### Computed shear modulus, longitudinal speed of sound, band gap and density for crystals that contain gallium

Here are 9 crystals that contain gallium, each with its shear modulus, longitudinal speed of sound, band gap and density as calculated using PBEsol in Quantum ESPRESSO 7.5.

| crystal | shear modulus (GPa) | longitudinal speed of sound (km/s) | band gap (eV) | density (g/cm³) |
|---|---|---|---|---|
| Ti2GaCu (P4/mmm) | 60.7 | 5.8 | 0.0 | 6.6 |
| TaGaPt (half-Heusler) | 75.6 | 4.6 | 1.0 | 13.8 |
| LiGa3 (Cu3Au type) | 23.8 | 3.9 | 0.0 | 5.7 |
| AlGaBiP (P3m1) | 25.5 | 4.1 | 0.0 | 5.5 |
| Ga4SbAs2P (R3m) | 37.4 | 4.7 | 0.0 | 5.2 |
| Y3GaN4 (R-3m) | 72.2 | 6.6 | 0.6 | 6.2 |
| Al2Ga2InP5 (I-4m2) | 44.9 | 6.2 | 1.2 | 3.6 |
| LiGaPb2O6 (P-31m) | 61.9 | 5.1 | 0.0 | 8.3 |
| GaInCu2Se4 (I-4) | 26.0 | 4.2 | 0.0 | 5.7 |

As a loose trend, the longitudinal speed of sound is higher in those crystals whose shear modulus is higher. The comparison of TaGaPt with Al2Ga2InP5 goes against the trend. With 75.6 GPa to 44.9 GPa, TaGaPt has the higher shear modulus, but with 4.6 km/s to 6.2 km/s, its longitudinal speed of sound is the lower of the two. TaGaPt has the highest shear modulus in the table, 75.6 GPa, and LiGa3 the lowest shear modulus, 23.8 GPa.